### Formation energy, density and lattice parameter c for a set of crystals of space group Cm that contain germanium

Listed are 11 crystals of space group Cm that contain germanium together with their formation energy, density and lattice parameter c. The numbers come from calculations with HSE06, run in the unnamed plane-wave code. Unlike the other columns, the mean atomic mass comes from the formula alone and needs no calculation.

```
crystal        mean atomic mass (u)  formation energy (eV/atom)  density (g/cm³)  c (Å)
Cu2GeS3                       49.32                       -0.32             4.36  6.477
Al3GaGeSb2Te                  74.30                       -0.27             4.40  7.431
AlGa3GeSb2Te                  84.99                       -0.25             5.05  7.421
SiGe6Sn4C                     79.23                        0.27             5.50  7.058
Cu4SiGeTe6                    93.37                       -0.19             5.81  7.333
GeSn2TeSe3                    96.37                       -0.22             5.89  7.117
Cu2GeO3                       41.29                       -0.83             5.91  5.395
Cu2GeTe3                      97.09                       -0.12             5.93  7.304
Cu2HgGeTeSeS2                 83.88                       -0.33             6.04  6.857
GeSn2Te3Se                   110.26                       -0.16             6.06  7.313
Zr4Si3Ge5                     67.69                       -0.67             6.43  7.733
```

As a rough rule in this set, the higher the formation energy, the higher the mean atomic mass, with some pairs breaking the pattern. Compare SiGe6Sn4C with GeSn2TeSe3. The formation energy is 0.27 eV/atom for SiGe6Sn4C and -0.22 eV/atom for GeSn2TeSe3, so SiGe6Sn4C has the higher formation energy. Even so, its mean atomic mass is lower: 79.23 u against 96.37 u. A mean formation energy of -0.04 eV/atom is found for the 3 crystals that contain tin, against -0.37 eV/atom for the remaining ones.

Keep in mind that such calculations say nothing about whether each of these crystals can actually be made. Some are known only from calculations.